Table of defect formation energy and maximum gap near the Fermi level for point defects in crystals that contain oxygen

This table collects calculated values of defect formation energy and maximum gap near the Fermi level for 9 point defects in crystals that contain oxygen. The calculations used PBE+D3(BJ) as implemented in Quantum ESPRESSO.

<table>
<tr><th>crystal</th><th>crystal structure</th><th>defect</th><th>defect formation energy (eV)</th><th>max. gap near the Fermi level (eV)</th></tr>
<tr><td>Mg3H4O5</td><td>P-3m1</td><td>H vacancy (site 1 of 2), cell of 47 atoms</td><td>2.764</td><td>4.0</td></tr>
<tr><td>Si3As2O9</td><td>P6_3/m</td><td>O vacancy (next to 1 As and 1 Si), cell of 27 atoms</td><td>4.138</td><td>3.6</td></tr>
<tr><td>AlHO2</td><td>Cmc2_1</td><td>O vacancy (4-fold site), +0.8% biaxial strain in the (010) plane, cell of 31 atoms</td><td>6.950</td><td>3.5</td></tr>
<tr><td>LaIO</td><td>P4/nmm</td><td>H interstitial, cell of 25 atoms</td><td>2.710</td><td>3.1</td></tr>
<tr><td>CdH2O2</td><td>P-3m1</td><td>O vacancy, −1.6% biaxial strain in the (0001) plane, cell of 44 atoms</td><td>3.262</td><td>2.3</td></tr>
<tr><td>HgO</td><td>Pnma</td><td>O vacancy, cell of 31 atoms</td><td>0.494</td><td>1.5</td></tr>
<tr><td>LiInO2</td><td>P4/nmm</td><td>Li interstitial, +1.5% biaxial strain in the (001) plane, cell of 33 atoms</td><td>-1.477</td><td>1.3</td></tr>
<tr><td>Ge2CO2</td><td>I-4m2</td><td>O vacancy, cell of 24 atoms</td><td>3.522</td><td>1.2</td></tr>
<tr><td>MgPbO2</td><td>P4mm</td><td>O vacancy, cell of 31 atoms</td><td>4.392</td><td>0.9</td></tr>
</table>

Within this set, knowing the maximum gap near the Fermi level of a crystal says little about its defect formation energy. The maximum gap near the Fermi level ranges from 0.9 eV for the O vacancy in MgPbO2 to 4.0 eV for the H vacancy in Mg3H4O5.